## Computed work function and density of states near the Fermi level for films that contain germanium

I calculated the work function and density of states near the Fermi level of 9 films that contain germanium with SCAN, running GPAW 26.7.0, and set out the values in the table below. I did not relax the structures with the method used for the properties but beforehand, with PBEsol.

```
crystal            crystal structure                     film  work function (eV)  DOS within 0.2 eV of the Fermi level (states/eV per atom)
Pt2Ge(10-10)                   P-62m                   17.6 Å               5.193                                                        0.2
BeGeAs2(11-20)                   R3m                    5.7 Å               5.487                                                        0.3
PtGe(001)                       Pnma                   12.2 Å               4.789                                                        0.3
Ge3Sn4(001)                     C2/m                   12.1 Å               4.326                                                        0.4
Ta2NbGe6(001)                   C222                   20.3 Å               4.432                                                        0.6
Ta3Pt2Si2Ge2(001)                  –  13 Å, Pt at the surface               4.995                                                        0.6
NbWGe4(110)                     C2/m                    6.2 Å               4.851                                                        0.6
Ti2PdSi2Ge(001)                    –   9 Å, Pd at the surface               4.291                                                        0.6
TiSiGe(001)                        –   9 Å, Ge at the surface               3.898                                                        0.7
```

There is a tendency, though not a strict one, for the density of states near the Fermi level to decrease as the work function increases. I note an exception in Ta3Pt2Si2Ge2(001) and Ge3Sn4(001). Although Ta3Pt2Si2Ge2(001) has a larger work function (4.995 eV) than Ge3Sn4(001) (4.326 eV), its density of states near the Fermi level of 0.6 states/eV per atom is higher than the 0.4 states/eV per atom found for Ge3Sn4(001). The mean work function is 4.395 eV for the 3 crystals that contain silicon and 4.846 eV for all the others. Similar work functions do not imply similar densities of states near the Fermi level, as PtGe(001) and NbWGe4(110) show: 4.789 eV and 4.851 eV in work function, but 0.3 states/eV per atom and 0.6 states/eV per atom in density of states near the Fermi level.